# Computed density of states near the Fermi level and Fermi velocity for crystals of the WC type

We collect here the density of states near the Fermi level and Fermi velocity of 13 crystals of the WC type. LDA calculations in FLEUR provide every value. Before these calculations, the crystal structures had been relaxed with PBE.

```
crystal  DOS within 0.2 eV of the Fermi level (states/eV per atom)  mean Fermi velocity (×10⁵ m/s)
AlAg                                                         0.263                           9.805
GaN                                                          0.297                           5.016
GaP                                                          0.425                          10.186
MoN                                                          0.556                           6.168
InNi                                                         0.640                           5.065
MgHf                                                         0.729                           3.628
HfGa                                                         1.069                           3.883
LuHf                                                         1.291                           2.719
TiAl                                                         1.308                           2.855
CoAg                                                         1.370                           2.681
CoRh                                                         1.412                           3.053
HfV                                                          1.641                           2.099
NiPt                                                         1.861                           2.377
```

Crystals with a higher density of states near the Fermi level tend to have a lower Fermi velocity. MoN and GaN run against this trend: MoN has the higher density of states near the Fermi level (0.556 states/eV per atom against 0.297 states/eV per atom), yet its Fermi velocity is higher, 6.168 ×10⁵ m/s against 5.016 ×10⁵ m/s. We also find the reverse behaviour for CoRh and LuHf: the density of states near the Fermi level of CoRh (1.412 states/eV per atom) is higher than that of LuHf (1.291 states/eV per atom), but the Fermi velocity of CoRh (3.053 ×10⁵ m/s) is higher than that of LuHf (2.719 ×10⁵ m/s). Of the crystals in the table, 3 contain gallium. Their mean density of states near the Fermi level is 0.597 states/eV per atom, against 1.107 states/eV per atom for the remainder. NiPt has the highest density of states near the Fermi level in the table, 1.861 states/eV per atom, and AlAg the lowest, 0.263 states/eV per atom.